# Calculated band gap and mean nearest-neighbour distance for sheets that contain phosphorus

The table lists the band gap and mean nearest-neighbour distance of 13 sheets that contain phosphorus. I calculated all values with LDA in VASP.

```
crystal             form  band gap (eV)  mean nearest-neighbour distance (Å)
ZrVP2Cl2    single layer           0.00                               2.4014
Ge2P2Te     single layer           0.00                               2.4036
MnPSe3      single layer           0.00                               2.3065
Bi3P4       single layer           0.00                               2.7286
MnPS3       single layer           0.00                               2.1202
MnPTe3      single layer           0.00                               2.4926
BP              2 layers           0.29                               1.8384
VPC2        single layer           0.31                               1.8625
MnSnP2Se5S  single layer           0.42                               2.2720
V3Bi2PC6    single layer           0.48                               1.9319
MnSnP2SeS5  single layer           0.56                               2.1791
MnSnP2S6    single layer           0.65                               2.1675
B3PN2       single layer           1.94                               1.5283
```

Of the crystals in the table, Bi3P4 has the largest mean nearest-neighbour distance, at 2.7286 Å, and B3PN2 has the smallest mean nearest-neighbour distance, at 1.5283 Å. The mean nearest-neighbour distance and the band gap tend to move in opposite directions in this set. Against this trend, MnSnP2SeS5 has a band gap of 0.56 eV, which is larger than the 0.29 eV of BP, although its mean nearest-neighbour distance of 2.1791 Å is larger than the 1.8384 Å of BP. Comparing MnSnP2Se5S with MnPS3 gives another exception, since for MnSnP2Se5S a larger mean nearest-neighbour distance (2.2720 Å against 2.1202 Å) comes together with a band gap that is larger (0.42 eV against 0.00 eV).